A comparison of maximum atomic spin moment and density of states near the Fermi level among crystals that contain manganese

For 9 crystals that contain manganese, the maximum atomic spin moment and density of states near the Fermi level were calculated with r2SCAN using the unnamed code, and the results are collected in the following table. The crystal structures used here had been relaxed beforehand with PBE. The mean atomic mass given in the table is not a calculated result but follows directly from the chemical formula.

<table>
<tr><th>crystal</th><th>max. spin moment of an atom (μB)</th><th>DOS within 0.2 eV of the Fermi level (states/eV per atom)</th><th>mean atomic mass (u)</th></tr>
<tr><td>ScMnO3 (R-3c)</td><td>3.41</td><td>0.106</td><td>29.58</td></tr>
<tr><td>MnAl2Co (P4/mmm)</td><td>2.79</td><td>0.342</td><td>41.96</td></tr>
<tr><td>MnNiP (P-62m)</td><td>3.11</td><td>0.587</td><td>48.20</td></tr>
<tr><td>Mn2SiGe (P2_1)</td><td>2.29</td><td>0.298</td><td>52.65</td></tr>
<tr><td>Mn2Ni4HgGe (R-3m)</td><td>3.79</td><td>0.700</td><td>77.23</td></tr>
<tr><td>BaMnCoGe2 (Fdd2)</td><td>3.45</td><td>0.629</td><td>79.29</td></tr>
<tr><td>MnFe2Pt (Pmm2)</td><td>3.72</td><td>0.633</td><td>90.43</td></tr>
<tr><td>Mn3Co3Pt2 (P4mm)</td><td>3.85</td><td>0.543</td><td>91.47</td></tr>
<tr><td>MnPtTe2 (P-3m1)</td><td>4.11</td><td>0.510</td><td>126.30</td></tr>
</table>

Among all entries, the largest maximum atomic spin moment is found for MnPtTe2 and the smallest maximum atomic spin moment for Mn2SiGe, with values of 4.11 μB and 2.29 μB respectively. In these crystals, a higher mean atomic mass generally goes along with a larger maximum atomic spin moment. A counterexample is provided by Mn2SiGe, whose mean atomic mass of 52.65 u is higher than the 29.58 u of ScMnO3, while its maximum atomic spin moment of 2.29 μB is smaller than that of ScMnO3, which is 3.41 μB. Separating the table into the 3 crystals that contain platinum and the rest gives mean values of the maximum atomic spin moment of 3.89 μB and 3.14 μB respectively.